The table below lists the band gap, ionisation energy and electron affinity of 16 films that contain silver, as calculated with PBE in GPAW. A prior relaxation with PBEsol provided the crystal structures on which these calculations are based.

| crystal | crystal structure | film | band gap (eV) | ionisation energy (eV) | electron affinity (eV) |
|---|---|---|---|---|---|
| AgP2(001) | P2_1/c | 14.2 Å | 0.24 | 5.170 | 4.93 |
| YAgTe2(100) | P-42_1m | 13.8 Å | 0.89 | 5.330 | 4.44 |
| AgCl(110) | rock salt | 21.2 Å | 0.89 | 5.413 | 4.52 |
| Li3Ag2I5(001) | – | 15 Å, Ag at the surface | 1.03 | 4.977 | 3.94 |
| Ag2BrCl(11-20) | R-3m | 7.9 Å | 1.05 | 5.603 | 4.56 |
| LiAgTe(110) | half-Heusler | 9.2 Å | 1.21 | 4.318 | 3.11 |
| Ag2Se(100) | Cmcm | 9.2 Å | 1.36 | 5.457 | 4.09 |
| GaAgSe2(110) | I-42d | 6.3 Å | 1.42 | 5.715 | 4.30 |
| NaAgCl2(110) | P4/mmm | 11.0 Å | 1.49 | 5.025 | 3.54 |
| AgAuI2(11-20) | R3m | 4.6 Å | 1.59 | 4.920 | 3.33 |
| ScAgS2(11-20) | R3m | 7.4 Å | 1.66 | 5.661 | 4.00 |
| Ag2IBr(11-20) | R3m | 4.5 Å | 2.07 | 5.433 | 3.37 |
| AgBiS2(11-20) | R-3m | 4.1 Å | 2.17 | 5.195 | 3.02 |
| AgAsO2(001) | C2 | 12.6 Å | 2.26 | 5.056 | 2.79 |
| InAgTeS(11-20) | R3m | 4.0 Å | 2.56 | 5.788 | 3.23 |
| Li2AgCl3(010) | Immm | 13.1 Å | 2.83 | 5.457 | 2.63 |

Across the table, crystals with a larger band gap mostly have a smaller electron affinity, although the link is not strict. The comparison between ScAgS2(11-20) and LiAgTe(110) departs from this pattern, since ScAgS2(11-20) has the larger band gap, 1.66 eV against 1.21 eV, while its electron affinity is larger, 4.00 eV against 3.11 eV. The comparison of GaAgSe2(110) with Li3Ag2I5(001) gives another exception. Although the band gap of GaAgSe2(110) is larger at 1.42 eV, against 1.03 eV for Li3Ag2I5(001), its electron affinity of 4.30 eV is larger than the 3.94 eV found for Li3Ag2I5(001). Among all entries, AgP2(001) shows the largest electron affinity and Li2AgCl3(010) the smallest electron affinity, with values of 4.93 eV and 2.63 eV respectively. For the 3 entries that contain lithium, the electron affinity averages 3.23 eV, compared with 3.86 eV for all other entries.